### Computed mean nearest-neighbour distance, surface energy and work function for a set of films with (110) faces

The table below lists the mean nearest-neighbour distance, surface energy and work function of 12 films with (110) faces, all calculated with PBEsol in Quantum ESPRESSO 7.5.

| crystal | crystal structure | film | mean nearest-neighbour distance (Å) | surface energy (J/m²) | work function (eV) |
|---|---|---|---|---|---|
| FeSi2(110) | fluorite | 5.7 Å | 2.2740 | 1.8 | 4.86 |
| CoNiSi2(110) | P4/mmm | 7.8 Å | 2.3302 | 1.0 | 4.86 |
| AlPt(110) | CsCl type | 13.0 Å | 2.5986 | 1.2 | 4.85 |
| VNiSi(110) | half-Heusler | 5.7 Å | 2.2929 | 2.2 | 4.73 |
| Ni3Sn4(110) | C2/m | 3.8 Å | 2.5117 | 1.3 | 4.44 |
| Hf2NiRu(110) | P4/mmm | 8.9 Å | 2.5990 | 2.0 | 4.20 |
| YInN2(110) | P4/mmm | 9.5 Å | 2.3112 | 0.9 | 3.71 |
| V2N(110) | I4_1/amd | 7.0 Å | 1.8999 | 3.1 | 3.65 |
| NaAgO(110) | half-Heusler | 7.9 Å | 2.1982 | 0.2 | 3.29 |
| ZrTi2CN2(110) | I4mm | 6.6 Å | 2.0854 | 1.5 | 3.01 |
| SrLi4N2(110) | I4_1/amd | 4.0 Å | 1.9844 | 1.4 | 2.92 |
| ZrTi3N4(110) | P4/mmm | 10.8 Å | 2.0712 | 1.4 | 2.71 |

In most rows, work function and mean nearest-neighbour distance move together: a larger work function usually comes with a larger mean nearest-neighbour distance. One pair that goes against it is FeSi2(110) and Hf2NiRu(110). Although FeSi2(110) has the larger work function, 4.86 eV compared with 4.20 eV, its mean nearest-neighbour distance of 2.2740 Å is smaller than the 2.5990 Å of Hf2NiRu(110).